For 6 crystals of four elements we compute the band gap and effective electron mass with optB88-vdW in VASP. The table gives the values. The structures come from a prior relaxation with r2SCAN. Unlike the other columns, the mean atomic mass results from the formula alone.

```
crystal             band gap (eV)  electron mass (mₑ)  mean atomic mass (u)
Sc2TaNbO8 (P2)              3.663                 2.0                 40.98
Rb2InAgF6 (Fm-3m)           1.695                 0.4                 50.76
Al2CuAsSe2 (I-4m2)          0.777                 0.1                 58.40
La2SiGeO7 (Cm)              4.318                 0.6                 44.59
NbAl2SbO8 (Cm)              3.063                 0.6                 33.05
Hf4NiPt3Ge4 (R3m)           0.782                 1.1                137.37
```

The band gap is largest for La2SiGeO7, at 4.318 eV, and smallest for Al2CuAsSe2, at 0.777 eV. In most cases a larger band gap comes with a lower mean atomic mass. La2SiGeO7 departs from this tendency. Its band gap is larger than that of NbAl2SbO8 (4.318 eV against 3.063 eV), but its mean atomic mass is higher (44.59 u against 33.05 u). For the 3 crystals that contain oxygen, the mean band gap is 3.681 eV, compared with 1.085 eV for the rest. We do not establish here that all of these crystals can be made. Some of them exist only on paper.